**Crystals that contain selenium: band gap, effective electron mass and effective hole mass**

Here is a table of 6 crystals that contain selenium with their band gap, effective electron mass and effective hole mass, all calculated with PBEsol in SIESTA. For the structures themselves, a relaxation with PBE+D3(BJ) was done first, and these calculations start from it.

| crystal | band gap (eV) | electron mass (mₑ) | hole mass (mₑ) |
|---|---|---|---|
| In4SeS3 (P3m1) | 0.60 | 0.109 | 0.20 |
| Hf4SeS7 (P3m1) | 0.37 | 0.527 | 0.29 |
| Al4SeS3 (P3m1) | 1.16 | 0.513 | 0.54 |
| Sn4SeS7 (P3m1) | 0.74 | 0.359 | 0.56 |
| WMoTe2Se2 (P-6m2) | 0.48 | 0.704 | 0.60 |
| Mo2Se3S (P-6m2) | 0.42 | 0.673 | 1.04 |

In most cases, a crystal whose effective electron mass is larger also has an effective hole mass that is larger. Hf4SeS7 and Sn4SeS7 are a case where the trend breaks. Although Hf4SeS7 has the larger effective electron mass, at 0.527 mₑ versus 0.359 mₑ, its effective hole mass is smaller, at 0.29 mₑ versus 0.56 mₑ. At the top end of the effective electron mass column sits WMoTe2Se2 with 0.704 mₑ. At the bottom end sits In4SeS3 with 0.109 mₑ. Band gaps calculated with PBEsol are usually smaller than measured ones.